The net spin moment per atom, density of states near the Fermi level and surface energy in this table belong to 11 films with (100) faces and result from calculations with PBEsol in Quantum ESPRESSO.

| crystal | crystal structure | film | net moment per atom (μB) | DOS within 0.2 eV of the Fermi level (states/eV per atom) | surface energy (J/m²) |
|---|---|---|---|---|---|
| CdCoAs(100) | P4/nmm | 8.0 Å | 0.00 | 0.6 | 0.706 |
| LaFeGe3(100) | I4mm | 8.6 Å | 0.23 | 0.7 | 1.265 |
| MgMnGe(100) | P4/nmm | 5.7 Å | 0.82 | 0.7 | 1.491 |
| Co3Ag(100) | Pmmn | 8.2 Å | 1.35 | 1.1 | 1.913 |
| MnAs(100) | Pnma | 8.1 Å | 1.35 | 0.6 | 2.026 |
| FeCoPt(100) | Imm2 | 6.6 Å | 1.72 | 1.0 | 2.473 |
| Ni5Pd2(100) | C2/m | 12.0 Å | 0.62 | 1.6 | 2.528 |
| ZrCoNiSi2(100) | I-4m2 | 7.4 Å | 0.00 | 0.8 | 2.601 |
| CoNi6(100) | C2/m | 5.0 Å | 0.85 | 1.5 | 2.654 |
| FeNi(100) | P4/nmm | 4.9 Å | 1.72 | 1.4 | 2.849 |
| FeCo(100) | Cmmm | 5.6 Å | 2.34 | 1.1 | 2.901 |

You can see a tendency for the surface energy to be higher where the density of states near the Fermi level is higher. Ni5Pd2(100) does not fit this tendency: its density of states near the Fermi level is higher than that of FeCo(100) (1.6 states/eV per atom against 1.1 states/eV per atom), yet its surface energy is lower, 2.528 J/m² against 2.901 J/m². The trend also fails for Co3Ag(100) and ZrCoNiSi2(100). Here Co3Ag(100) reaches a higher density of states near the Fermi level than ZrCoNiSi2(100) does (1.1 states/eV per atom and 0.8 states/eV per atom), while the surface energy of Co3Ag(100) is lower than that of ZrCoNiSi2(100) (1.913 J/m² and 2.601 J/m²).